# Results for crystals that contain gallium: effective electron mass, effective hole mass and band gap

The following table holds results for 6 crystals that contain gallium, namely their effective electron mass, effective hole mass and band gap. These were computed with mBJ in VASP. Before these calculations, the structures had been relaxed with a different method, PBEsol. The mean atomic mass is taken from the formula of each crystal and does not come from the calculations.

```
crystal	mean atomic mass (u)	electron mass (mₑ)	hole mass (mₑ)	band gap (eV)
GaInP2N4O2 (P1)	33	0.5	2.286	4.094
SrGa2O4 (Cc)	42	0.5	2.027	5.180
NaGaH4 (P4_2/nmc)	16	0.6	1.253	6.038
GaInB2N4 (I-4)	33	0.4	1.226	3.613
GaIn2AsP2 (Imm2)	73	0.1	0.241	1.554
Ga3In3Sb3AsP2 (Pm)	88	0.1	0.141	0.449
```

Among the crystals, 3 contain phosphorus. Their mean effective electron mass is 0.2 mₑ, compared with 0.5 mₑ for the remaining ones. In this table, a larger effective electron mass mostly goes along with a larger band gap.